For 10 crystals of three elements, the Young's modulus and elastic constant C11 were calculated with SevenNet-0 in SevenNet 0.13.0 and are given below.

| crystal | structure | Young's modulus (GPa) | C11 (GPa) |
|---|---|---|---|
| HfTa3C4 | Pm-3m | 359.6 | 615 |
| HfSiO4 | I4_1/amd | 256.6 | 387 |
| Co3Ni3Ru2 | P4mm | 170.5 | 274 |
| TaHgO3 | cubic perovskite | 164.6 | 313 |
| MnCo6Pt | P4/mmm | 145.9 | 215 |
| ThGeTe | I4/mmm | 74.4 | 116 |
| Li3IrN | Pm-3m | 48.6 | 99 |
| LaSnO | P4/nmm | 37.0 | 86 |
| In3Sb2P | I-4m2 | 34.2 | 55 |
| BeCu3Te4 | P-43m | 9.8 | 60 |

HfTa3C4 marks the upper end of the elastic constant C11 range with 615 GPa, and In3Sb2P the lower end with 55 GPa. Crystals with a higher Young's modulus tend to have a higher elastic constant C11 as well. Co3Ni3Ru2 has a higher Young's modulus than TaHgO3, 170.5 GPa against 164.6 GPa, but a lower elastic constant C11, 274 GPa against 313 GPa. This runs against the trend.